Calculated lattice parameter c and mean nearest-neighbour distance of 6 crystals of space group I222 are given below. Method: PBE+D3(BJ). Program: VASP.

```
crystal  c (Å)  mean nearest-neighbour distance (Å)
AlPTe4    9.45                                2.539
AlPSe4    9.23                                2.266
AlPS4     9.11                                2.096
BPS4      8.84                                1.954
BPTe4     8.47                                2.318
BPO4      7.32                                1.518
```

Mean nearest-neighbour distance ranges from 1.518 Å for BPO4 to 2.539 Å for AlPTe4. Crystals with a larger lattice parameter c mostly have a larger mean nearest-neighbour distance as well. One exception: AlPS4, with lattice parameter c 9.11 Å, has a mean nearest-neighbour distance of 2.096 Å, while BPTe4, with lattice parameter c 8.47 Å, has 2.318 Å. So AlPS4 has the larger lattice parameter c but its mean nearest-neighbour distance is smaller.